Table of mean nearest-neighbour distance and maximum atomic spin moment for crystals of space group Amm2 that contain oxygen

Calculations with PBEsol in the unnamed plane-wave code were carried out for 10 crystals of space group Amm2 that contain oxygen, and the resulting mean nearest-neighbour distance and maximum atomic spin moment are tabulated below.

```
crystal          mean nearest-neighbour distance (Å)  max. spin moment of an atom (μB)
LiZr2FeO6                                       1.94                               3.5
NaZr2FeO6                                       2.01                               3.5
KHf2FeO6                                        2.06                               3.5
RbZr2FeO6                                       2.07                               3.5
KZr2FeO6                                        2.07                               3.5
TiMnFeO5                                        1.88                               3.4
TiVFeO5                                         1.88                               3.2
Ba4Co2Cu4Se3SO4                                 2.31                               2.0
Ba4Co2Cu4SeS3O4                                 2.30                               1.7
TiFeNiO5                                        1.87                               1.1
```

The mean nearest-neighbour distance and the maximum atomic spin moment do not appear to be related in any clear way here.